We calculated volume per atom, net spin moment per atom and formation energy for 13 crystals of space group P2_1/c that contain oxygen with PBE+U, running VASP. The values follow. Unlike the other columns, mean atomic mass is taken from the formula, not calculated.

| crystal | volume per atom (Å³) | net moment per atom (μB) | formation energy (eV/atom) | mean atomic mass (u) |
|---|---|---|---|---|
| La2CrFeO6 | 12.41 | 0.80 | −3.03 | 48.2 |
| La2MnCoO6 | 12.15 | 0.60 | −2.86 | 48.8 |
| Y2MnNiO6 | 11.15 | 0.50 | −2.87 | 38.7 |
| CrIn2NiO6 | 10.93 | 0.40 | −1.79 | 43.6 |
| CoSn2As2O10 | 13.67 | 0.20 | −1.77 | 40.4 |
| VTeO4 | 13.27 | 0.17 | −2.00 | 40.4 |
| VSeO4 | 13.33 | 0.17 | −1.83 | 32.3 |
| VSe2O6 | 15.91 | 0.11 | −1.66 | 33.9 |
| K6Cr2O7 | 19.23 | 0.00 | −1.93 | 30.0 |
| VCuOF4 | 12.52 | 0.00 | −2.39 | 29.5 |
| Fe4As2O9 | 13.40 | 0.00 | −1.67 | 34.5 |
| CoTeO4 | 11.59 | 0.00 | −1.46 | 41.8 |
| Sc2Mn2Fe2O9 | 12.06 | 0.00 | −2.36 | 30.4 |

Broadly, mean atomic mass rises with net spin moment per atom. VSeO4 and CoTeO4 go against this tendency. The net spin moment per atom of VSeO4 is 0.17 μB and that of CoTeO4 is 0.00 μB, but the mean atomic mass of VSeO4, 32.3 u, is lower than that of CoTeO4, 41.8 u.